Results for point defects in crystals that contain antimony: defect formation energy and maximum shift of a host atom

Runs in VASP with PBE gave the defect formation energy and maximum shift of a host atom of the 9 point defects in crystals that contain antimony listed in the table.

| crystal | crystal structure | defect | defect formation energy (eV) | max. shift of a host atom (Å) |
|---|---|---|---|---|
| GeSb2Te2Se2 | – | Se vacancy (6-fold site), sheet, cell of 27 atoms | 1.567 | 0.164 |
| Sb2As2Te5Se | Cm | As vacancy (next to 6 Te), cell of 29 atoms | 1.000 | 0.379 |
| B4SbP3 | P-43m | P-on-B antisite, cell of 32 atoms | 2.736 | 0.309 |
| La4Sb3 | I-43d | La interstitial, cell of 29 atoms | 2.442 | 0.317 |
| Bi2Sb2Te3Se3 | – | Te vacancy (next to 3 Bi), sheet, cell of 19 atoms | 1.081 | 0.161 |
| SnSb2Te4 | – | Sn vacancy, sheet, cell of 27 atoms | 1.378 | 0.376 |
| Cu2Sb | P4/nmm | Cu-on-Sb antisite, cell of 24 atoms | 0.886 | 0.135 |
| GaAgSbCl | R3m | Ag interstitial, cell of 29 atoms | 1.140 | 2.017 |
| MgSb2O6 | P4_2/mnm | Mg vacancy, cell of 35 atoms | 9.646 | 0.062 |

In this table, knowing the defect formation energy of a crystal said little about its maximum shift of a host atom. The Mg vacancy in MgSb2O6 came out with the highest defect formation energy (9.646 eV), while the Cu-on-Sb antisite in Cu2Sb had the lowest defect formation energy (0.886 eV).

Neutral defects only. Energies are for atoms exchanged with the pure elements.